# Calculated formation energy and refractive index of crystals of space group C222

This table lists the formation energy and refractive index of 6 crystals of space group C222, calculated with PBEsol in VASP. Unlike the other columns, the mean atomic mass is simply worked out from each formula. Calculations like these don't show whether all of these crystals can actually be made, and some of them exist only on paper.

```
crystal    mean atomic mass (u)  formation energy (eV/atom)  long-wavelength refractive index
HfSi3O8                    32.6                      -2.845                              1.90
HfSi2O6                    36.7                      -3.025                              1.58
ZrGe2SnO8                  40.3                      -2.094                              2.07
ZrHfTi2O8                  41.1                      -3.346                              2.35
Zr2HfTiO8                  44.7                      -3.444                              2.21
La4Te2SO3                  89.1                      -2.660                              2.77
```

Among these, ZrGe2SnO8 has the highest formation energy (-2.094 eV/atom) and Zr2HfTiO8 has the lowest formation energy (-3.444 eV/atom). For this set, the formation energy and the mean atomic mass look largely unrelated.